We calculated the volume per atom, density and transverse speed of sound of 13 crystals of space group C2/m that contain oxygen. The method was MACE-MPA-0+D3(BJ), and the program was MACE. The results are in the table.

```
crystal       volume per atom (Å³)  density (g/cm³)  transverse speed of sound (km/s)
Mg4ZnO5                      9.441             4.27                              5.06
Mg2SiGeO6                    8.711             4.68                              4.49
ScZn2Al2InO8                11.071             5.06                              3.88
Sc2AlAg3O6                  12.897             5.76                              3.09
Sc2InCu3O6                  13.260             5.13                              2.70
LaAlCu2O4                   13.600             5.45                              2.55
LuScO3                      12.015             7.41                              2.54
ScIn3Cu4O8                  13.724             5.83                              2.42
ScIn2Cu3O6                  13.704             5.67                              2.42
LaAlAg2O4                   14.785             6.26                              2.40
Zn2GePb2O8                  13.398             7.11                              2.08
LaAlAu2O4                   14.553             8.90                              2.03
LiHf2BiO6                   15.260             7.28                              1.83
```

- The transverse speed of sound ranged from 1.83 km/s for LiHf2BiO6 to 5.06 km/s for Mg4ZnO5.
- We saw a tendency in the table. Where the volume per atom was larger, the transverse speed of sound was mostly lower.
- An exception appeared with ScIn3Cu4O8. Its volume per atom of 13.724 Å³ exceeded the 13.398 Å³ of Zn2GePb2O8. Its transverse speed of sound of 2.42 km/s was nonetheless higher than that of Zn2GePb2O8, which was 2.08 km/s.
- The 3 crystals that contain zinc had a mean transverse speed of sound of 3.67 km/s. The others averaged 2.65 km/s.

These calculations did not show whether every crystal here can be made. Some exist only on paper.